For 15 point defects in crystals that contain silicon, the following table gives the maximum atomic spin moment and gap between filled and empty levels as calculated with RPBE in GPAW. For the structures, we rely on a prior relaxation with PBE.

\begin{tabular}{lrrrr}
\hline
crystal & crystal structure & defect & max. spin moment of an atom (μB) & gap between filled and empty levels (eV) \\
\hline
Sc2Si2O7 & C2/m & Sb-doped, cell of 33 atoms & 0.2 & 0.66 \\
SiC & I-4m2 & Si vacancy, +1\% biaxial strain in the (001) plane, cell of 31 atoms & 0.1 & 0.00 \\
Si2CO6 & C2 & H interstitial, cell of 37 atoms & 0.3 & 1.95 \\
TiSi2O6 & C2 & 16.7\% P & 0.3 & 0.85 \\
Si5Ge2 & R3m & Ge vacancy (site 3 of 4), cell of 41 atoms & 0.0 & 0.00 \\
Ru4Si3Ge & R3 & Ru-on-Ge antisite, cell of 32 atoms & 0.0 & 0.00 \\
ZrHfSi2O8 & I-4m2 & 25\% B & 0.1 & 0.03 \\
Si3GeO8 & C2 & Si vacancy (site 2 of 2), cell of 23 atoms & 0.6 & 0.61 \\
SiGeO4 & C222\_1 & F-doped, cell of 24 atoms & 0.2 & 1.06 \\
Si3Ge3N8 & P-6 & Si vacancy, cell of 27 atoms & 0.4 & 0.00 \\
Si3N4 & I-43d & In-doped, cell of 28 atoms & 0.0 & 0.00 \\
HfSi2N4 & Cc & C-doped, cell of 28 atoms & 0.2 & 0.57 \\
Si4SnC5 & P3m1 & C interstitial, cell of 31 atoms & 0.2 & 0.14 \\
Si2PbN4 & I-42d & In-doped, cell of 28 atoms & 0.0 & 0.00 \\
Si5GeN8 & I-4 & Al-doped, cell of 28 atoms & 0.0 & 0.00 \\
\hline
\end{tabular}

Splitting the table, we find a mean gap between filled and empty levels of 0.86 eV for the 6 crystals that contain oxygen and of 0.08 eV for the rest. In most cases, a crystal with a larger maximum atomic spin moment also has a larger gap between filled and empty levels. The Si vacancy in Si3Ge3N8 and Sb-doped Sc2Si2O7 go against this tendency: the Si vacancy in Si3Ge3N8 has the larger maximum atomic spin moment (0.4 μB against 0.2 μB), yet its gap between filled and empty levels is smaller (0.00 eV against 0.66 eV).